**Computed net spin moment per atom and formation energy for crystals of three elements**

This report covers 12 crystals of three elements. Their net spin moment per atom and formation energy were obtained from PBE calculations carried out in GPAW and are given in the following table. The mean atomic mass listed in the table is not a result of the calculations but follows directly from the chemical formula.

| crystal | structure | mean atomic mass (u) | net moment per atom (μB) | formation energy (eV/atom) |
|---|---|---|---|---|
| Mn3FeSi4 | R3 | 42 | 0.37 | -0.46 |
| CsCuCl3 | P6_3/mmc | 61 | 0.20 | -1.15 |
| FeNi2Pt3 | Pmmm | 126 | 0.92 | -0.14 |
| MnZn5Te6 | P3m1 | 96 | 0.42 | -0.39 |
| KCrF3 | C2/m | 30 | 0.80 | -2.48 |
| Mn2ZnAg | P4/mmm | 71 | 1.75 | 0.23 |
| Mn4ZnO8 | C2/m | 32 | 0.15 | -1.53 |
| GaMo4Te8 | F-43m | 113 | 0.07 | -0.25 |
| In2CoNi | P4/mmm | 87 | 0.24 | 0.02 |
| CoNi3B2 | Fmm2 | 43 | 0.15 | -0.26 |
| VAsO4 | Cmcm | 32 | 0.33 | -1.55 |
| TaVSe4 | Cmmm | 91 | 0.29 | -0.59 |

Crystals with a higher mean atomic mass tend to have a higher formation energy as well, although the relation is not strict. One departure from the trend concerns MnZn5Te6 and Mn2ZnAg. With a mean atomic mass of 96 u, MnZn5Te6 lies above Mn2ZnAg at 71 u, but its formation energy, -0.39 eV/atom, is lower than that of Mn2ZnAg, 0.23 eV/atom. The tendency is not followed by TaVSe4 and CoNi3B2 either. For TaVSe4 the mean atomic mass is 91 u and for CoNi3B2 it is 43 u, so that TaVSe4 has the higher mean atomic mass. Its formation energy, however, is lower: -0.59 eV/atom for TaVSe4 against -0.26 eV/atom for CoNi3B2. Among all entries, the formation energy is highest for Mn2ZnAg, with 0.23 eV/atom, and lowest for KCrF3, with -2.48 eV/atom. Averaged over the 3 crystals that contain nickel, the formation energy is -0.13 eV/atom. For the remaining crystals the mean is -0.91 eV/atom.